# Calculated band gaps of crystals of three elements

We used VASP with MS2 to calculate the band gaps of 8 crystals of three elements. The table shows the values. All structures were first relaxed with PBEsol. Unlike the other columns, the mean atomic mass comes from the formula, not from the calculations.

| crystal | band gap (eV) | mean atomic mass (u) |
|---|---|---|
| GaIn6Sb7 (R3m) | 0.0 | 115 |
| GaInAs2 (Cm) | 0.3 | 84 |
| Ti3TaCo8 (R3m) | 0.0 | 66 |
| CrNiAs (Pmm2) | 0.0 | 62 |
| LaY2N3 (P-3m1) | 0.3 | 60 |
| LaScO3 (C2/m) | 3.3 | 46 |
| VInO4 (I4_1/a) | 2.0 | 38 |
| Al5GaN6 (P3m1) | 3.7 | 24 |

Where the mean atomic mass is higher, the band gap is usually smaller. GaInAs2 and CrNiAs go against this tendency. The mean atomic mass of GaInAs2 is higher (84 u against 62 u), yet its band gap is larger (0.3 eV against 0.0 eV).